**Calculated band gaps for crystals that contain barium**

Below you will find band gaps of 10 crystals that contain barium. The numbers come from HISS calculations run in the unnamed code. Structural relaxation was done separately and earlier, with r2SCAN. Unlike the other columns, mean atomic mass follows from the chemical formula alone.

```
crystal	structure	mean atomic mass (u)	band gap (eV)
BaPdAs	P-6m2	106	0.00
BaMo3Se3	P6_3/m	95	0.00
Ba3MgO	Pm-3m	90	0.00
BaZn2As2	I4/mmm	84	0.51
BaMgGe	P4/nmm	78	0.00
Ba3Ta2O8	R-3m	69	6.85
BaMgSi	P4/nmm	63	0.00
Ba2ZrSnO6	Fm-3m	58	6.88
Ba3Nb2O8	R-3m	56	6.91
Ba2TiSnO6	P4mm	54	4.97
```

For band gap, the mean is 5.12 eV across the 5 crystals that contain oxygen and 0.10 eV across the others. In most cases a higher mean atomic mass goes along with a smaller band gap. BaZn2As2 goes against this: its mean atomic mass is higher than that of BaMgSi (84 u against 63 u), yet its band gap is larger (0.51 eV against 0.00 eV).